Work function, surface energy and density of states near the Fermi level for a set of films with (110) faces

For 13 films with (110) faces, the table gives the work function, surface energy and density of states near the Fermi level. These are calculated values, obtained with r2SCAN in VASP.

```
crystal         crystal structure    film  work function (eV)  surface energy (J/m²)  DOS within 0.2 eV of the Fermi level (states/eV per atom)
Ta8Co(110)                 I4/mmm   6.8 Å               4.895                    2.7                                                       1.12
Nb2Mo3(110)                  C2/m  12.7 Å               3.997                    3.0                                                       0.74
MgNbPt2(110)               P4/mmm   8.1 Å               4.519                    2.1                                                       0.71
IrO2(110)                I4_1/amd   6.8 Å               5.823                    1.8                                                       0.62
CrAl(110)                  P4/nmm  12.6 Å               4.657                    2.1                                                       0.57
MnRhSb(110)          half-Heusler  10.6 Å               4.410                    1.2                                                       0.55
Y4TaN5(110)                    I4   5.3 Å               2.538                    1.9                                                       0.50
ThSi2(110)               I4_1/amd   7.2 Å               3.747                    1.0                                                       0.48
TiFe(110)               CsCl type  16.5 Å               4.500                    2.9                                                       0.48
InAu3Sb2(110)              I4/mmm  11.2 Å               4.684                    0.5                                                       0.44
Mo6C5(110)                   C2/m   8.8 Å               3.978                    1.8                                                       0.41
TiTaNb2C4(110)               P4mm  11.1 Å               3.615                    1.6                                                       0.39
YPt2Ge2(110)               P4/nmm   8.4 Å               4.272                    1.1                                                       0.34
```

The surface energy spans a range from 0.5 J/m² for InAu3Sb2(110) up to 3.0 J/m² for Nb2Mo3(110), which mark the lowest and highest values in the set. As a rough rule in this set, the higher the density of states near the Fermi level, the higher the surface energy, with some pairs breaking the pattern. The trend does not hold for IrO2(110) compared with TiFe(110). Although IrO2(110) has the higher density of states near the Fermi level, 0.62 states/eV per atom against 0.48 states/eV per atom, its surface energy of 1.8 J/m² is lower than the 2.9 J/m² of TiFe(110).